For 9 chlorine-doped crystals that contain sulfur, the change in volume per atom and substitution energy were calculated with PBEsol. The calculations were run in VASP, and the results are collected in the table below.

<table>
<tr><th>crystal</th><th>crystal structure</th><th>defect</th><th>change in volume (%)</th><th>substitution energy (eV)</th></tr>
<tr><td>PdS</td><td>NiAs type</td><td>Cl-doped, +2% biaxial strain in the (0001) plane, cell of 36 atoms</td><td>0.361</td><td>0.22</td></tr>
<tr><td>VAg3Se3S</td><td>R3m</td><td>Cl-doped, cell of 32 atoms</td><td>2.125</td><td>0.22</td></tr>
<tr><td>Zr2SN2</td><td>P6_3/mmc</td><td>Cl-doped, cell of 30 atoms</td><td>0.956</td><td>0.40</td></tr>
<tr><td>CdS</td><td>zinc blende</td><td>Cl-doped, cell of 32 atoms</td><td>1.828</td><td>0.42</td></tr>
<tr><td>PtTeS</td><td>P3m1</td><td>Cl-doped, cell of 27 atoms</td><td>-0.075</td><td>0.55</td></tr>
<tr><td>Zn2CdTeS2</td><td>P3m1</td><td>Cl-doped, cell of 36 atoms</td><td>2.275</td><td>0.86</td></tr>
<tr><td>Al2CdS4</td><td>spinel</td><td>Cl-doped, cell of 28 atoms</td><td>1.028</td><td>1.04</td></tr>
<tr><td>Mg2Zn2SeS3</td><td>P3m1</td><td>Cl-doped, +1.6% biaxial strain in the (0001) plane, cell of 32 atoms</td><td>0.613</td><td>1.19</td></tr>
<tr><td>MgZnS2</td><td>P-4m2</td><td>Cl-doped, +1.5% biaxial strain in the (001) plane, cell of 32 atoms</td><td>1.440</td><td>1.36</td></tr>
</table>

Knowing the change in volume per atom of a crystal in this table says little about its substitution energy. The change in volume per atom ranges from -0.075 % for Cl-doped PtTeS to 2.275 % for Cl-doped Zn2CdTeS2.

Each defect is neutral. The atoms added or removed are exchanged with the pure elements, and the energies refer to this.